The following values are calculated, not measured: distance to the site's neighbours and change in volume per atom for 9 point defects in crystals that contain phosphorus, obtained with PET-OMat-S in UPET.

```
crystal     crystal structure                      defect  mean distance to neighbours (Å)  change in volume (%)
Al2Ga2AsP3               Amm2                      25% Cd                           2.5252                   2.8
AlGaInP3                 Imm2  Sn-doped, cell of 30 atoms                           2.6735                   2.6
GaInP2                  P-4m2  Pb-doped, cell of 32 atoms                           2.6414                   1.0
Al2In2As3P               Fmm2                      25% Hg                           2.6362                  −0.2
GaIn2P3                  P3m1  Zn-doped, cell of 36 atoms                           2.4568                  −0.2
TaNb3P4                    Cm                    16.7% Mo                           2.5136                  −1.4
AlIn4P5                   R3m                    8.33% Zn                           2.3998                  −1.6
Pt3PO4F3                   R3                     12.5% N                           1.8032                  −1.6
In2AsP                    R3m  Fe-doped, cell of 28 atoms                           2.3856                  −2.4
```

Of the crystals listed, Sn-doped AlGaInP3 has the largest distance to the site's neighbours, at 2.6735 Å, while Pt3PO4F3 with 12.5% N has the smallest, at 1.8032 Å. The distance to the site's neighbours and the change in volume per atom broadly rise together. Crystals with a larger distance to the site's neighbours mostly also have a larger change in volume per atom. One departure from the trend: Pb-doped GaInP2 has a larger distance to the site's neighbours than Al2Ga2AsP3 with 25% Cd (2.6414 Å versus 2.5252 Å), while its change in volume per atom is smaller (1.0 % versus 2.8 %).